## Table of formation energy and Debye temperature for crystals that contain sulfur

Using VASP with PBEsol, the formation energy and Debye temperature were calculated for 10 crystals that contain sulfur. The table shows the results.

```
crystal	structure	formation energy (eV/atom)	elastic Debye temperature (K)
Ag2S	Cmcm	-0.0375	145
Hg2SeS	P3m1	-0.1763	152
Pb4Te2SeS	Pmmm	-0.4006	198
Cd2TeS	I-42d	-0.4809	184
BeCd3Se2S2	P3m1	-0.5959	222
Zn4Se3S	P3m1	-0.6899	286
ScAg2SbS4	P2/m	-0.6922	247
Li4SeS	R-3m	-1.3039	460
Y2ZnS4	spinel	-1.7012	326
HfSO	P2_13	-2.6686	367
```

In most cases, a crystal with a higher formation energy has a lower Debye temperature. Compare Pb4Te2SeS with Cd2TeS. The formation energy of Pb4Te2SeS is higher (−0.4006 eV/atom against −0.4809 eV/atom), while its Debye temperature is higher (198 K against 184 K).